# Computed effective hole mass, effective electron mass and minimum direct gap of crystals that contain selenium

Here we have 11 crystals that contain selenium, and the table gives their effective hole mass, effective electron mass and minimum direct gap as we calculate them with r2SCAN in GPAW 26.7.0. The structures we start from come out of an earlier relaxation with rev-vdW-DF2, not with the method used here.

```
crystal     structure  hole mass (mₑ)  electron mass (mₑ)  minimum direct gap (eV)
CrMoSe4         P-6m2            1.38                1.41                    0.646
WSe2         P6_3/mmc            0.84                0.48                    1.642
WMoSe2S2        P-6m2            0.78                0.44                    1.207
Ge2SeS         P2_1/m            0.45                0.26                    1.264
SnPbSeS            Pm            0.34                0.22                    1.183
Ge2SeS         Pmn2_1            0.30                0.28                    1.278
Sn4Te2SeS          Pm            0.18                0.21                    0.899
Pb4TeSe3         P4mm            0.17                0.20                    0.463
Ge2BiSbSe5       P3m1            0.14                0.17                    0.380
SnSe             Cmcm            0.10                0.20                    0.546
Ge4TeSe3         P4mm            0.09                0.18                    0.596
```

Effective electron mass and minimum direct gap tend to move together here: a larger effective electron mass usually comes with a larger minimum direct gap. Not every pair follows it. CrMoSe4 has an effective electron mass of 1.41 mₑ and Ge2SeS (P2_1/m) one of 0.26 mₑ, but the minimum direct gap of CrMoSe4 is 0.646 eV, which is smaller than the 1.264 eV of Ge2SeS (P2_1/m). The minimum direct gap runs from 0.380 eV for Ge2BiSbSe5 up to 1.642 eV for WSe2. Group the 5 crystals that contain sulfur together, and their mean minimum direct gap comes to 1.166 eV. The rest come to 0.712 eV.